**Computed minimum optical phonon frequency, mean nearest-neighbour distance and maximum zone-centre phonon frequency without LO shift across crystals that contain phosphorus**

All values below come from PET-OMat-S+D3(BJ) calculations in UPET 0.3.1 and give the minimum optical phonon frequency, mean nearest-neighbour distance and maximum zone-centre phonon frequency without LO shift of 8 crystals that contain phosphorus.

| crystal | structure | min. optical phonon at Γ (cm⁻¹) | mean nearest-neighbour distance (Å) | max. phonon at Γ, no LO shift (cm⁻¹) |
|---|---|---|---|---|
| Mg2PI | R-3m | 36.51 | 2.714 | 312 |
| In4As3P | R3m | 34.39 | 2.610 | 306 |
| TaNbP2 | Pc | 132.55 | 2.513 | 418 |
| Al2In3SbP4 | Cm | 38.23 | 2.463 | 426 |
| Al2AsP | P-4m2 | 110.52 | 2.392 | 422 |
| CsInP2S6 | Imm2 | 24.20 | 2.292 | 626 |
| GaBP2 | R3m | 120.65 | 2.063 | 724 |
| AlB3P2N2 | Imm2 | 32.87 | 1.702 | 1166 |

A higher maximum zone-centre phonon frequency without LO shift mostly comes with a smaller mean nearest-neighbour distance. Exceptions exist, among them Mg2PI and In4As3P. The maximum zone-centre phonon frequency without LO shift of Mg2PI is higher (312 cm⁻¹ versus 306 cm⁻¹), while its mean nearest-neighbour distance is larger (2.714 Å versus 2.610 Å). The largest mean nearest-neighbour distance belongs to Mg2PI (2.714 Å), the smallest to AlB3P2N2 (1.702 Å).